Calculated change in volume per atom, substitution energy and distance to the site's neighbours of selenium-doped crystals

For 13 selenium-doped crystals, the change in volume per atom, substitution energy and distance to the site's neighbours were calculated with SevenNet-0 using SevenNet. The results are tabulated below.

| crystal | crystal structure | defect | change in volume (%) | substitution energy (eV) | mean distance to neighbours (Å) |
|---|---|---|---|---|---|
| SrSiO3 | cubic perovskite | Se-doped, cell of 40 atoms | 10.208 | 5.5 | 2.43 |
| Zr3O | P6_322 | Se-doped, cell of 24 atoms | 3.911 | 4.2 | 2.50 |
| HfN | rock salt | Se-doped, cell of 32 atoms | 4.509 | 4.2 | 2.51 |
| ZrHf2TiN4 | I4/mmm | Se-doped, cell of 32 atoms | 4.076 | 4.0 | 2.46 |
| LaCl3 | P6_3/m | Se-doped, cell of 24 atoms | 1.880 | 2.4 | 3.36 |
| Ta6C2N | P312 | Se-doped, cell of 27 atoms | 4.563 | 2.0 | 2.48 |
| InN | rock salt | Se-doped, cell of 32 atoms | 6.150 | 1.9 | 2.62 |
| Al5BP2N4 | P3m1 | Se-doped, cell of 48 atoms | 0.383 | 0.5 | 2.16 |
| ZnS | P6_3mc | Se-doped, cell of 48 atoms | 0.643 | 0.3 | 2.44 |
| ZnTe | zinc blende | Se-doped, cell of 32 atoms | -1.274 | -0.3 | 2.54 |
| GaInSbAs | R3m | Se-doped, cell of 28 atoms | 1.087 | -0.4 | 2.73 |
| Al3AsP2 | Cm | Se-doped, cell of 24 atoms | -0.417 | -0.6 | 2.50 |
| ZnSiP2 | R3m | Se-doped, cell of 28 atoms | 1.348 | -0.8 | 2.42 |

- Se-doped SrSiO3 had the largest change in volume per atom, at 10.208 %, and Se-doped ZnTe the smallest, at -1.274 %.
- A larger change in volume per atom tended to go with a higher substitution energy.
- An exception appeared between Se-doped InN and Se-doped Zr3O. The change in volume per atom was 6.150 % for Se-doped InN and 3.911 % for Se-doped Zr3O, but the substitution energy was 1.9 eV and 4.2 eV, so the substitution energy of Se-doped InN was lower.
- Se-doped ZnSiP2 and Se-doped Al5BP2N4 did not follow the tendency either. Although Se-doped ZnSiP2 had the larger change in volume per atom, 1.348 % to 0.383 %, its substitution energy of -0.8 eV was lower than the 0.5 eV found for Se-doped Al5BP2N4.
- Averaged over the 3 crystals that contain zinc, the change in volume per atom was 0.239 %, against 3.635 % for the rest.

The defect energies assumed neutral defects and exchange of atoms with the pure elements.